## A data brief on films with (100) faces: density of states near the Fermi level and work function

The density of states near the Fermi level and work function shown for the following 7 films with (100) faces were obtained by calculation, with LDA as the method and VASP 6.6.1 as the code.

```
crystal,crystal structure,film,DOS within 0.2 eV of the Fermi level (states/eV per atom),work function (eV)
Ca2CuCl2O2(100),I4/mmm,9.5 Å,0.2,4.7
Ni2SiGe(100),P2_1,13.6 Å,0.4,4.8
Hf4CN2(100),I4/mmm,8.9 Å,0.4,3.2
MgSn(100),–,"11 Å, Mg at the surface",0.4,4.0
MnP(100),–,"8 Å, P at the surface",1.0,5.2
TiAg(100),P4/nmm,4.3 Å,1.3,4.2
Mn2Fe3(100),–,"10 Å, Mn at the surface",1.6,4.7
```

The density of states near the Fermi level is highest for Mn2Fe3(100) and lowest for Ca2CuCl2O2(100), with values of 1.6 states/eV per atom and 0.2 states/eV per atom. Across these entries, the work function and the density of states near the Fermi level vary without an evident pattern between them.